# Electron affinity and minimum direct gap for a set of films with (10-10) faces that contain sulfur

We report here the electron affinity and minimum direct gap of 9 films with (10-10) faces that contain sulfur. Each value comes from an HSE06@PBE calculation run in GPAW. The geometries were taken from an earlier relaxation with r2SCAN.

| crystal | crystal structure | film | electron affinity (eV) | minimum direct gap (eV) |
|---|---|---|---|---|
| MgS(10-10) | P6_3mc | 10.4 Å | 3.542 | 1.5 |
| Mg2SnS3(10-10) | P-3m1 | 9.8 Å | 3.044 | 1.6 |
| Mg3Se2S(10-10) | P-3m1 | 9.8 Å | 3.364 | 1.6 |
| Cd2SeS(10-10) | P6_3mc | 7.3 Å | 4.398 | 1.9 |
| CdPbSeS(10-10) | P6_3mc | 7.1 Å | 3.489 | 2.3 |
| ZnPbSeS(10-10) | P6_3mc | 3.4 Å | 3.584 | 2.4 |
| CdS(10-10) | wurtzite | 7.1 Å | 4.122 | 2.5 |
| ZnS(10-10) | wurtzite | 13.1 Å | 3.367 | 3.4 |
| BeS(10-10) | wurtzite | 11.8 Å | 2.495 | 5.2 |

No clear connection between the minimum direct gap and the electron affinity can be seen in these data. Crystals that contain cadmium, of which there are 3, show a mean electron affinity of 4.003 eV, while the other crystals average 3.233 eV.